## Density of states near the Fermi level and Fermi velocity for crystals of two elements

This table holds density of states near the Fermi level and Fermi velocity of 11 crystals of two elements. None of it is measured. I calculated everything with N12-SX in VASP. The structures were relaxed beforehand with r2SCAN.

```
crystal,structure,DOS within 0.2 eV of the Fermi level (states/eV per atom),mean Fermi velocity (×10⁵ m/s)
HfSi,Cmcm,0.188,6.5
ZrSi,Cmcm,0.197,6.3
BaSi2,CdI2 type,0.221,6.9
TiSi,Cmcm,0.230,4.4
GaCo,CsCl type,0.260,4.2
Al2Cu,I4/mmm,0.297,12.9
VAl,Cmmm,0.345,5.4
VGa,P4/mmm,0.357,6.7
NbSi,Cmcm,0.401,6.8
VMo,Cmmm,0.670,6.8
MnSi,CsCl type,0.675,5.9
```

Of all entries, Al2Cu has the highest Fermi velocity (12.9 ×10⁵ m/s) and GaCo the lowest (4.2 ×10⁵ m/s). Sorting by Fermi velocity gives no clear order in the density of states near the Fermi level. Replacing one element by the next in its group raises the Fermi velocity each time: TiSi 4.4 ×10⁵ m/s, ZrSi 6.3 ×10⁵ m/s, HfSi 6.5 ×10⁵ m/s.